Calculated ionisation energy, electron affinity and band gap of films with (010) faces

Here you find 12 films with (010) faces with their ionisation energy, electron affinity and band gap, all calculated with LDA using GPAW. For the structures themselves I relied on a prior relaxation with PBE.

```
crystal         crystal structure    film  ionisation energy (eV)  electron affinity (eV)  band gap (eV)
AlGa2As3(010)                Imm2  18.3 Å                   5.281                     4.4            0.9
AlH3(010)                    Pnnm   7.4 Å                   6.852                     4.3            2.6
ZnCdHgTe3(010)               Imm2   9.2 Å                   5.357                     4.4            1.0
BiSeCl(010)                  Pnma   8.3 Å                   6.142                     4.2            1.9
TiO2(010)                    Pbca   4.6 Å                   8.421                     5.3            3.2
Ga4As3P(010)                   Cm   8.0 Å                   5.197                     4.1            1.1
ZrHfO4(010)                  Pmmn   7.2 Å                   6.313                     2.8            3.5
SnSiO4(010)                  Cmmm   6.5 Å                   7.717                     6.3            1.4
SiO2(010)                      Cc  13.2 Å                   6.880                     5.3            1.6
Al4GaAsP4(010)                 Cm   7.9 Å                   5.771                     4.5            1.3
GaInN2(010)                Pmc2_1  11.8 Å                   5.471                     5.0            0.5
Zn2CdSe2S(010)                 Cm   6.1 Å                   6.014                     4.3            1.7
```

On the whole, ionisation energy rises with band gap in this table, though not in every case. There are exceptions, such as BiSeCl(010) and SnSiO4(010): BiSeCl(010) has the larger band gap (1.9 eV against 1.4 eV), yet its ionisation energy is lower (6.142 eV against 7.717 eV). The largest band gap in the table belongs to ZrHfO4(010) (3.5 eV), the smallest to GaInN2(010) (0.5 eV).